Given: the lattice parameter b, net spin moment per atom and formation energy of 9 crystals of space group Pmmm that contain oxygen, as calculated with PBE+U in VASP 6.6.1. The mean atomic mass follows directly from the formula and is not a calculated value. Such calculations leave open whether every crystal here can be made. Some exist only on paper.

```
crystal     mean atomic mass (u)  b (Å)  net moment per atom (μB)  formation energy (eV/atom)
Ca2LaMn3O7                 38.14   4.08                      0.00                      -2.593
Sr3CaFe4O8                 40.89   4.05                      0.00                      -2.295
Ca2LuNi3O7                 41.78   3.90                      0.39                      -2.210
Ba3CaV4O12                 42.39   5.64                      0.20                      -2.856
Ba2ScMn3O7                 45.88   4.03                      1.03                      -2.588
Ba2YMn3O7                  49.26   4.08                      1.05                      -2.672
Ba2YNi3O7                  50.13   3.99                      0.39                      -2.232
Ba2LaMn3O7                 53.11   4.14                      1.07                      -2.674
Ba2LuNi3O7                 56.75   3.96                      0.39                      -2.235
```

Where the lattice parameter b is larger, the formation energy tends to be lower. Sr3CaFe4O8 breaks this tendency: its lattice parameter b is larger than that of Ba2ScMn3O7 (4.05 Å against 4.03 Å), yet its formation energy is higher (-2.295 eV/atom against -2.588 eV/atom). The mean formation energy is -2.226 eV/atom among the 3 crystals that contain nickel and -2.613 eV/atom among the rest.